Calculations with r2SCAN, carried out in GPAW 26.7.0, yielded the formation energy and Fermi velocity of the 6 crystals of space group R3m that contain antimony shown in the table.

```
crystal	formation energy (eV/atom)	mean Fermi velocity (×10⁵ m/s)
NbGe2Sb	0.129	3.374
TaGe2Sb	0.245	3.629
CuSbTe2	0.094	4.110
VGe2Sb	0.233	2.481
CuSbSe2	-0.012	4.163
CuSbS2	-0.057	4.681
```

Among the crystals listed, CuSbS2 has the highest Fermi velocity, at 4.681 ×10⁵ m/s, and VGe2Sb the lowest, at 2.481 ×10⁵ m/s. A higher Fermi velocity is in general accompanied by a lower formation energy. One departure is seen for TaGe2Sb, whose Fermi velocity of 3.629 ×10⁵ m/s is higher than the 3.374 ×10⁵ m/s of NbGe2Sb, while its formation energy of 0.245 eV/atom is higher than the 0.129 eV/atom of NbGe2Sb. The 3 crystals that contain germanium have a mean Fermi velocity of 3.161 ×10⁵ m/s, against 4.318 ×10⁵ m/s for the remaining ones. A steady fall of the Fermi velocity is found along the series CuSbS2 4.681 ×10⁵ m/s, CuSbSe2 4.163 ×10⁵ m/s, CuSbTe2 4.110 ×10⁵ m/s, where only one element changes down a group.